**Computed band gaps of crystals of space group P-4m2 that contain oxygen**

Calculated values of band gaps follow for 16 crystals of space group P-4m2 that contain oxygen. Method: PBE. Program: FLEUR MaX-R8.1. All geometries come from a prior relaxation with PBEsol. Note on the mass column: it is taken from the formula and was not calculated. Band gaps from PBE are usually smaller than measured ones.

```
crystal	mean atomic mass (u)	band gap (eV)
ZnHgO2	74	0.00
CdCoO2	51	0.00
CdCuO2	52	0.00
MgHgO2	64	0.00
LuNbO4	55	1.36
LaNbO4	49	1.41
HfSn3O8	55	1.43
HfSnO4	60	1.97
NbAlO4	31	2.28
Hf3TiO8	59	2.32
NbGaO4	38	2.38
HfTi3O8	38	2.39
ZrTi3O8	30	2.40
HfTiO4	48	2.41
TaAlO4	45	3.13
Zr3HfO8	48	4.15
```

Crystals with a larger band gap mostly have a lower mean atomic mass. An exception: HfSnO4 has a larger band gap than CdCoO2 (1.97 eV, 0.00 eV), but a higher mean atomic mass (60 u, 51 u). For crystals that contain hafnium (6 of them), the average band gap is 2.45 eV. For the others it is 1.30 eV. A similar band gap does not mean a similar mean atomic mass. ZrTi3O8 and HfTiO4 show 2.40 eV and 2.41 eV, but 30 u and 48 u.